I calculated the density, Debye temperature and elastic constant C12 for 21 crystals that contain manganese with PBEsol, using VASP 6.6.1, and put the results in the table below.

| crystal | density (g/cm³) | elastic Debye temperature (K) | C12 (GPa) |
|---|---|---|---|
| Mn2ReSi (Heusler) | 11.604 | 466 | 244.18 |
| MnCoOsSi (F-43m) | 11.559 | 444 | 228.07 |
| MnFe2Co (P3m1) | 9.445 | 669 | 211.00 |
| Mn3Pt (Cu3Au type) | 12.898 | 565 | 204.40 |
| Mn3N (P-6m2) | 8.294 | 808 | 191.41 |
| MnCoRhGe (F-43m) | 9.611 | 415 | 185.85 |
| MnSi (CsCl type) | 6.506 | 652 | 183.44 |
| MnPtAs (half-Heusler) | 10.383 | 174 | 134.50 |
| Mn3GaN (Pm-3m) | 7.953 | 660 | 132.71 |
| MnFeCo (I4mm) | 8.607 | 492 | 128.04 |
| SrMnO3 (cubic perovskite) | 5.814 | 662 | 115.85 |
| Sr2MnFeO6 (P4/mmm) | 5.804 | 638 | 100.72 |
| MnNiAs2O6 (R3m) | 5.057 | 453 | 97.08 |
| MnNiSb (half-Heusler) | 7.933 | 347 | 94.48 |
| MnO2 (Fd-3m) | 4.477 | 589 | 78.34 |
| MnZn2Au (P4/mmm) | 11.278 | 272 | 76.45 |
| MnSi2 (P4/mmm) | 4.738 | 653 | 40.97 |
| MnSe (zinc blende) | 4.520 | 187 | 35.42 |
| Mn4Se3S (P-43m) | 4.327 | 205 | 31.53 |
| MnZn2 (P4/mmm) | 6.394 | 328 | 11.57 |
| Cs2MnCl6 (Fm-3m) | 3.428 | 150 | 8.73 |

Going up in elastic constant C12, the density mostly goes up as well: a higher elastic constant C12 tends to come with a higher density. MnSi and MnZn2Au go against it. The elastic constant C12 of MnSi is higher than that of MnZn2Au (183.44 GPa and 76.45 GPa), but the density of MnSi is lower: 6.506 g/cm³ compared with 11.278 g/cm³. For the 4 crystals that contain cobalt, the mean elastic constant C12 is 188.24 GPa. For all the others it is 104.81 GPa.